**Mean nearest-neighbour distance and band gap of crystals that contain oxygen**

The mean nearest-neighbour distance and band gap were calculated for 9 crystals that contain oxygen. The method is PBE. The program is Quantum ESPRESSO 7.5.

| crystal | structure | mean nearest-neighbour distance (Å) | band gap (eV) |
|---|---|---|---|
| Ba2HfO4 | I4/mmm | 2.2571 | 3.507 |
| RuPbSO2 | P4/mmm | 2.2425 | 0.000 |
| Sr2VO4 | I4/mmm | 2.1098 | 0.000 |
| HfTi2Pb3O9 | P4mm | 2.0350 | 1.858 |
| BaCaTi2O6 | Amm2 | 2.0216 | 2.317 |
| TiHg2O4 | I4/mmm | 2.0143 | 0.000 |
| TiWO4 | Cmmm | 1.9907 | 0.000 |
| WMoO6 | Fm-3m | 1.9085 | 0.245 |
| NiO2 | Fd-3m | 1.8865 | 1.170 |

BaCaTi2O6 and TiHg2O4 are close in mean nearest-neighbour distance (2.0216 Å and 2.0143 Å). They are far apart in band gap (2.317 eV and 0.000 eV). In this table, the band gap does not follow the mean nearest-neighbour distance in any clear way.